# Crystals that contain hafnium: band gaps

This table gives calculated band gaps of 14 crystals that contain hafnium. The calculations were done with r2SCAN+rVV10 in VASP 6.6.1. Structure relaxation had been done beforehand with PBE. The mean atomic masses were not computed but derived from the formulas.

| crystal | structure | mean atomic mass (u) | band gap (eV) |
|---|---|---|---|
| ZrHfVO6 | P3m1 | 46.29 | 0.00 |
| Sr2HfTiO6 | P4mm | 49.76 | 3.01 |
| ZrHfTi2Si4 | Pm | 59.72 | 0.00 |
| HfSnO4 | Cmmm | 60.20 | 2.71 |
| ZrHf3O8 | Amm2 | 62.89 | 4.92 |
| ZrHf3O8 | P-4m2 | 62.89 | 4.88 |
| Sr2HfPbO6 | Amm2 | 65.69 | 0.99 |
| Hf2CoNi3Si4 | C222 | 70.43 | 0.00 |
| BaHfFe2Si2 | P4mm | 80.61 | 0.00 |
| HfSnPb2O6 | P4mm | 80.76 | 2.81 |
| HfSnPb2O6 | Fm-3m | 80.76 | 2.92 |
| ZrHfTiNi3Sn3 | Cm | 94.42 | 0.50 |
| Hf2CN | R-3m | 95.75 | 0.00 |
| Ba3Hf3Al2O2 | P-4m2 | 103.34 | 0.00 |

Knowing the band gap of a crystal in this table says little about its mean atomic mass. A mean band gap of 2.47 eV holds for the 9 crystals that contain oxygen. The rest average 0.10 eV.